The volume per atom, effective hole mass and band gap of crystals of three elements

For this report I calculated the volume per atom, effective hole mass and band gap of 8 crystals of three elements, using optPBE-vdW in VASP, and the results are gathered in the table below.

| crystal | volume per atom (Å³) | hole mass (mₑ) | band gap (eV) |
|---|---|---|---|
| SiTeS (Ima2) | 32.0 | 1.073 | 0.99 |
| Sn3SeS5 (R3) | 24.9 | 1.085 | 1.12 |
| Al5InAs6 (C222) | 24.6 | 0.246 | 1.27 |
| NbAlO4 (P2_12_12) | 10.4 | 1.596 | 2.27 |
| YCO (C2/m) | 14.4 | 2.214 | 3.11 |
| CsBaBr3 (Pnma) | 41.9 | 1.681 | 4.33 |
| CaPb3F8 (Pm-3m) | 16.9 | 2.549 | 4.52 |
| Ca3PbF8 (Pm-3m) | 15.0 | 2.326 | 5.12 |

The effective hole mass ranges from 0.246 mₑ for Al5InAs6 up to 2.549 mₑ for CaPb3F8. The data suggest that the band gap tends to increase with the effective hole mass, even if not every crystal follows this. SiTeS goes against this. Its effective hole mass is larger than that of Al5InAs6 (1.073 mₑ against 0.246 mₑ), yet its band gap is smaller (0.99 eV against 1.27 eV).